For 11 crystals that contain molybdenum we calculated the density of states near the Fermi level and Fermi velocity with WC in PySCF 2.15.1, and the results are in the table below. Before these calculations, all structures were relaxed with PBEsol. The mean atomic mass is not a calculated result. It follows directly from the formula.

```
crystal	structure	DOS within 0.2 eV of the Fermi level (states/eV per atom)	mean atomic mass (u)	mean Fermi velocity (×10⁵ m/s)
MoSiC2	P-4m2	0.669	37.0	3.91
ZrMoN2	P-6m2	0.517	53.8	2.70
MoP	NiAs type	0.420	63.5	6.03
MoP	zinc blende	1.074	63.5	2.75
MoP	WC type	0.375	63.5	6.44
MoP	P6_3/mmc	0.955	63.5	3.97
MoP	rock salt	1.177	63.5	3.99
Mo2AsP	P-6m2	0.414	74.4	5.99
TaMo2	I4/mmm	0.423	124.3	8.11
W2Mo	I4/mmm	0.513	154.5	7.23
W3Mo	Cmmm	0.489	161.9	7.41
```

Of all crystals in the table, TaMo2 has the highest Fermi velocity (8.11 ×10⁵ m/s) and ZrMoN2 the lowest Fermi velocity (2.70 ×10⁵ m/s). On the whole, the Fermi velocity and the mean atomic mass go up together: a higher Fermi velocity tends to come with a higher mean atomic mass. The trend breaks for MoP (WC type) and Mo2AsP. MoP (WC type) has a Fermi velocity of 6.44 ×10⁵ m/s and Mo2AsP one of 5.99 ×10⁵ m/s, yet the mean atomic mass is 63.5 u for MoP (WC type) and 74.4 u for Mo2AsP, so lower for MoP (WC type).